# Table of mean nearest-neighbour distance and formation energy, crystals of space group Cmmm

The table lists the mean nearest-neighbour distance and formation energy of 9 crystals of space group Cmmm, calculated with r2SCAN in the unnamed code. The column of mean atomic mass comes from the chemical formula alone.

| crystal | mean atomic mass (u) | mean nearest-neighbour distance (Å) | formation energy (eV/atom) |
|---|---|---|---|
| Cd2NiH4 | 41.08 | 1.73 | 0.14 |
| InPO4 | 34.96 | 1.77 | -1.73 |
| NbVO4 | 34.64 | 1.99 | -2.78 |
| Nb3WO8 | 49.21 | 2.00 | -2.55 |
| Ti6CN5 | 30.77 | 2.11 | -1.82 |
| Ta3NbC4 | 85.47 | 2.22 | -0.73 |
| Ba2SrZr2SnO9 | 53.83 | 2.23 | -3.22 |
| BaSrPb2O6 | 73.53 | 2.27 | -1.89 |
| Ta2SiGe | 115.65 | 2.58 | -0.14 |

- Where the mean nearest-neighbour distance is larger, the mean atomic mass is usually higher too.
- Ti6CN5 has a larger mean nearest-neighbour distance than Cd2NiH4 (2.11 Å against 1.73 Å). Its mean atomic mass is nevertheless lower: 30.77 u against 41.08 u.
- Cd2NiH4 sits at the bottom in mean nearest-neighbour distance with 1.73 Å. Ta2SiGe sits at the top with 2.58 Å.